# Work function and density of states near the Fermi level of films with (110) faces that contain tantalum

The table below lists the work function and density of states near the Fermi level of 8 films with (110) faces that contain tantalum, calculated with LDA in GPAW 26.7.0. Structure relaxation had been done in advance, with PBE.

```
crystal	crystal structure	film	work function (eV)	DOS within 0.2 eV of the Fermi level (states/eV per atom)
ScTaGe4(110)	F222	8.9 Å	4.107	0.5
Ta5Al4Ni6(110)	–	11 Å, Al at the surface	4.340	0.8
Ti4Ta5Ni6(110)	–	11 Å, Ti at the surface	4.679	1.3
TaNb3(110)	Fm-3m	11.7 Å	4.801	1.4
Ta(110)	bcc	9.4 Å	4.968	1.3
TaW(110)	CsCl type	6.9 Å	5.007	0.9
TaNi2(110)	–	11 Å, Ni at the surface	5.019	0.6
Ta5Fe4Ni6(110)	–	11 Å, Fe at the surface	5.211	0.9
```

No clear trend linked the work function to the density of states near the Fermi level in this set of crystals. The highest density of states near the Fermi level in the table was found for TaNb3(110), at 1.4 states/eV per atom. The lowest density of states near the Fermi level was that of ScTaGe4(110), at 0.5 states/eV per atom. A similar work function did not mean a similar density of states near the Fermi level: Ta(110) had 4.968 eV and 1.3 states/eV per atom, TaW(110) had 5.007 eV and 0.9 states/eV per atom.